### Point defects in crystals that contain vanadium and their maximum shift of a host atom and outward shift of the neighbours

Calculations with MACE 0.3.16 at the MACE-MPA-0 level have now been completed for 14 point defects in crystals that contain vanadium, and the table gives their maximum shift of a host atom and outward shift of the neighbours.

| crystal | crystal structure | defect | max. shift of a host atom (Å) | mean outward shift of neighbours (Å) |
|---|---|---|---|---|
| VAlC2 | R3m | V vacancy, cell of 27 atoms | 0.75 | 0.453 |
| Y2VGaO7 | Cm | Y vacancy, cell of 32 atoms | 0.56 | 0.285 |
| V3As2Se3 | P-62m | V-on-As antisite, cell of 24 atoms | 0.48 | 0.348 |
| NbVO5 | Cc | O vacancy (site 1 of 5), cell of 27 atoms | 0.43 | 0.420 |
| TaNb2VO8 | Cmm2 | Nb vacancy (site 2 of 2), cell of 23 atoms | 0.38 | 0.213 |
| BiVO4 | Pbcn | Bi-on-V antisite, cell of 48 atoms | 0.35 | 0.253 |
| VSeO4 | P2_1/c | Se vacancy, cell of 47 atoms | 0.33 | 0.163 |
| Ti3VO8 | Cmmm | O vacancy (site 2 of 3), cell of 23 atoms | 0.29 | 0.272 |
| LuVFeO4 | R3m | Fe vacancy, cell of 27 atoms | 0.23 | 0.214 |
| ZrTiVN3 | P3m1 | Zr-on-V antisite, cell of 24 atoms | 0.09 | 0.080 |
| NbVN2 | Pmm2 | V-on-Nb antisite, cell of 32 atoms | 0.07 | −0.054 |
| V | bcc | V vacancy, cell of 31 atoms | 0.04 | −0.041 |
| V3Al2WC2 | P3m1 | V-on-Al antisite (next to 6 Al, 3 V and 3 W), cell of 32 atoms | 0.04 | −0.009 |
| TaVC | P3m1 | Ta-on-V antisite, cell of 27 atoms | 0.04 | 0.036 |

- Crystals with a larger maximum shift of a host atom mostly have a larger outward shift of the neighbours as well, though not in every case.
- Against this trend, the Nb vacancy in TaNb2VO8 has a larger maximum shift of a host atom than the O vacancy in Ti3VO8 (0.38 Å and 0.29 Å), but its outward shift of the neighbours of 0.213 Å is smaller than the 0.272 Å of the O vacancy in Ti3VO8.
- The Y vacancy in Y2VGaO7 and the O vacancy in NbVO5 also go against the tendency. Although the maximum shift of a host atom of the Y vacancy in Y2VGaO7 is larger (0.56 Å against 0.43 Å), its outward shift of the neighbours of 0.285 Å is smaller than the 0.420 Å found for the O vacancy in NbVO5.